**Mean nearest-neighbour distance and density for crystals of space group I-43d**

We calculated the mean nearest-neighbour distance and density of 15 crystals of space group I-43d. The method was PBEsol, and the program was VASP. The results are in the table. Unlike the other columns, the mean atomic mass was not computed. It was derived from the formula.

| crystal | mean atomic mass (u) | mean nearest-neighbour distance (Å) | density (g/cm³) |
|---|---|---|---|
| Al | 27.0 | 2.773 | 2.6 |
| Ge3P4 | 48.8 | 2.352 | 4.1 |
| Si3As4 | 54.8 | 2.398 | 4.4 |
| In4Si3O12 | 38.7 | 1.751 | 5.2 |
| Ba4As3 | 110.6 | 3.272 | 5.4 |
| La2C3 | 62.8 | 1.867 | 6.3 |
| La4Sn3 | 130.3 | 3.225 | 6.7 |
| Ba4Bi3 | 168.0 | 3.520 | 6.8 |
| La4As3 | 111.5 | 3.005 | 6.9 |
| Zr3As4 | 81.9 | 2.768 | 7.2 |
| La4Pb3 | 168.2 | 3.250 | 8.4 |
| La4Bi3 | 168.9 | 3.251 | 8.5 |
| La3Pt3As4 | 130.2 | 2.745 | 9.9 |
| Lu2C3 | 77.2 | 1.771 | 10.4 |
| La3Pt3Bi4 | 183.8 | 2.913 | 11.8 |

Of all the crystals, La3Pt3Bi4 reached the highest density: 11.8 g/cm³. Al had the lowest density: 2.6 g/cm³. A higher density generally went with a higher mean atomic mass. This was a tendency, not a strict rule. Lu2C3 went against this. Its density was higher than that of Ba4Bi3 (10.4 g/cm³ against 6.8 g/cm³). Yet its mean atomic mass was lower: 77.2 u against 168.0 u. Why was Ba4Bi3 less dense than Lu2C3 despite its heavier atoms? Its atoms took up more room, 41.1 Å³ against 12.3 Å³. Density is mean atomic mass divided by volume per atom, so the volume settled it. Among the crystals that contain lanthanum, 7 in all, the density averaged 8.4 g/cm³. The remaining crystals averaged 5.8 g/cm³.